Calculated values of the density, band gap, formation energy and lattice parameter a follow for 10 crystals of space group P6_3/m. The method is PBEsol, and the program is GPAW 26.7.0.

| crystal | density (g/cm³) | band gap (eV) | formation energy (eV/atom) | a (Å) |
|---|---|---|---|---|
| Si3N4 | 3.2 | 4.1 | -1.173 | 7.65 |
| YCl3 | 3.6 | 4.0 | -2.381 | 7.30 |
| Sr3AlN3 | 4.2 | 0.5 | -0.863 | 7.55 |
| Sr3InN3 | 5.0 | 0.4 | -0.521 | 7.73 |
| Sn3N4 | 5.9 | 0.1 | 0.202 | 8.81 |
| InMo3Te3 | 7.7 | 0.0 | -0.233 | 9.29 |
| NaMo3Se3 | 6.4 | 0.0 | -0.651 | 8.60 |
| TlMo3Te3 | 8.3 | 0.0 | -0.273 | 9.39 |
| RbMo3Te3 | 6.6 | 0.0 | -0.493 | 9.80 |
| InMo3Se3 | 7.2 | 0.0 | -0.441 | 8.74 |

Of the crystals in the table, 5 contain molybdenum. Their mean band gap is 0.0 eV, against 1.8 eV for the remaining ones. The band gap tends to fall as the density rises. With PBEsol, calculated band gaps are as a rule smaller than the measured values.